Calculated values of densities of states near the Fermi level are reported here for 11 crystals that contain tantalum. They were obtained with VASP at the r2SCAN level. The structures employed here were taken from earlier relaxations performed with PBEsol. The mean atomic mass requires no calculation, being determined by the composition of each crystal.

| crystal | structure | mean atomic mass (u) | DOS within 0.2 eV of the Fermi level (states/eV per atom) |
|---|---|---|---|
| Ta3Cd2 | P4/mbm | 153.53 | 0.69 |
| Ta4Cr2N3 | C2/m | 96.65 | 0.49 |
| ScTaNb2Mn2 | Imm2 | 86.93 | 0.66 |
| TaCoNi3Ge | P3m1 | 81.43 | 0.68 |
| TaNb2P3 | P-6m2 | 76.61 | 0.17 |
| TiTa2N3 | I4/mmm | 75.30 | 0.41 |
| Ta2Nb2CN3 | Cmmm | 75.22 | 0.36 |
| TaFePb2O6 | P4/mmm | 74.72 | 0.10 |
| TaNb2N3 | P-6m2 | 68.13 | 0.06 |
| Sr2ZrTaO6 | P4/mmm | 54.34 | 0.19 |
| TiTaVC3 | P3m1 | 52.63 | 0.31 |

Ta3Cd2 shows the highest density of states near the Fermi level of all entries, 0.69 states/eV per atom. At the other end of the range lies TaNb2N3, with 0.06 states/eV per atom. As a rule, though not in every case, the mean atomic mass is higher for crystals whose density of states near the Fermi level is higher.

TiTaVC3 and TaFePb2O6 depart from this trend: TiTaVC3 has the higher density of states near the Fermi level (0.31 states/eV per atom against 0.10 states/eV per atom), yet its mean atomic mass is lower (52.63 u against 74.72 u). A comparison of TaCoNi3Ge with Ta4Cr2N3 gives a further counter-example. Despite its higher density of states near the Fermi level (0.68 states/eV per atom, against 0.49 states/eV per atom for Ta4Cr2N3), TaCoNi3Ge shows a mean atomic mass of 81.43 u, which is lower than the value of 96.65 u obtained for Ta4Cr2N3. With a density of states near the Fermi level of 0.69 states/eV per atom for Ta3Cd2 and 0.68 states/eV per atom for TaCoNi3Ge, the two crystals are almost equal in this respect, but the mean atomic mass is 153.53 u for Ta3Cd2 and 81.43 u for TaCoNi3Ge.